# Crystals of three elements: effective electron mass and minimum direct gap

Below are effective electron mass and minimum direct gap for 11 crystals of three elements, as obtained from calculations with LDA in GPAW 26.7.0. All structures were first relaxed with PBE and then used as input. Mean atomic masses are derived from the formulas, not from the calculations.

\begin{tabular}{lrrrr}
\hline
crystal & structure & electron mass (mₑ) & minimum direct gap (eV) & mean atomic mass (u) \\
\hline
YTaO4 & C2/m & 1.07 & 4.2 & 55.6 \\
TiSiO4 & P-3m1 & 1.13 & 3.1 & 23.3 \\
TiSiO4 & Pnc2 & 2.22 & 2.6 & 23.3 \\
Ba3Se2S & P-6m2 & 0.62 & 2.1 & 100.3 \\
ZnAl2Se4 & I-4 & 0.17 & 1.9 & 62.2 \\
TiSn3O8 & Immm & 0.29 & 1.4 & 44.3 \\
LiBiO3 & R-3 & 0.35 & 1.3 & 52.8 \\
Si2SnC3 & Imm2 & 0.29 & 1.2 & 35.2 \\
Si2PbN4 & I-42d & 0.29 & 1.0 & 45.6 \\
SrSnSe2 & R-3m & 0.20 & 1.0 & 91.1 \\
Be3HgS4 & P3m1 & 0.29 & 0.8 & 44.5 \\
\hline
\end{tabular}

A larger effective electron mass mostly goes with a larger minimum direct gap in this table. The tendency does not hold for Si2PbN4 compared with ZnAl2Se4. With effective electron mass values of 0.29 mₑ and 0.17 mₑ, their minimum direct gaps are 1.0 eV and 1.9 eV, so the minimum direct gap of Si2PbN4 is smaller.

Of all entries, YTaO4 shows the largest minimum direct gap (4.2 eV) and Be3HgS4 the smallest (0.8 eV). The mean minimum direct gap is 2.5 eV among the 5 crystals that contain oxygen and 1.3 eV among the rest.